**Films with (110) faces and their ionisation energy, electron affinity and minimum direct gap**

I ran r2SCAN calculations in the unnamed code for 13 films with (110) faces. The table gives their ionisation energy, electron affinity and minimum direct gap.

| crystal | crystal structure | film | ionisation energy (eV) | electron affinity (eV) | minimum direct gap (eV) |
|---|---|---|---|---|---|
| SrF2(110) | fluorite | 10.4 Å | 6.79 | 0.504 | 6.3 |
| CuCl(110) | zinc blende | 9.4 Å | 5.35 | 3.874 | 1.5 |
| LiF(110) | rock salt | 12.9 Å | 7.56 | 0.605 | 7.0 |
| Ge(110) | diamond | 6.1 Å, H-capped | 4.69 | 3.178 | 1.8 |
| Ga2SbAs(110) | – | 9 Å, As at the surface | 4.84 | 3.959 | 1.0 |
| BeSnAs2(110) | I-42d | 7.9 Å | 5.20 | 4.479 | 1.1 |
| TiO2(110) | C2/m | 7.2 Å | 7.64 | 4.385 | 3.4 |
| Cu2SiS3(110) | Cmc2_1 | 10.9 Å | 5.46 | 4.045 | 1.7 |
| MgO(110) | rock salt | 16.4 Å | 4.83 | 2.079 | 2.8 |
| Mg2As2O7(110) | C2/m | 5.2 Å | 8.02 | 3.783 | 4.3 |
| C(110) | diamond | 3.8 Å, H-capped | 3.91 | 0.698 | 3.2 |
| TaAgS3(110) | Cmcm | 13.0 Å | 5.53 | 5.267 | 0.3 |
| AlN(110) | zinc blende | 12.4 Å | 5.82 | 2.574 | 3.6 |

The electron affinity of TaAgS3(110) is the largest here, 5.267 eV. The electron affinity of SrF2(110) is the smallest, 0.504 eV. Crystals with a larger minimum direct gap mostly have a smaller electron affinity. It is a tendency, not a strict rule. Against this, TiO2(110) has a larger minimum direct gap than CuCl(110) (3.4 eV against 1.5 eV). Its electron affinity, 4.385 eV, is larger than that of CuCl(110), 3.874 eV.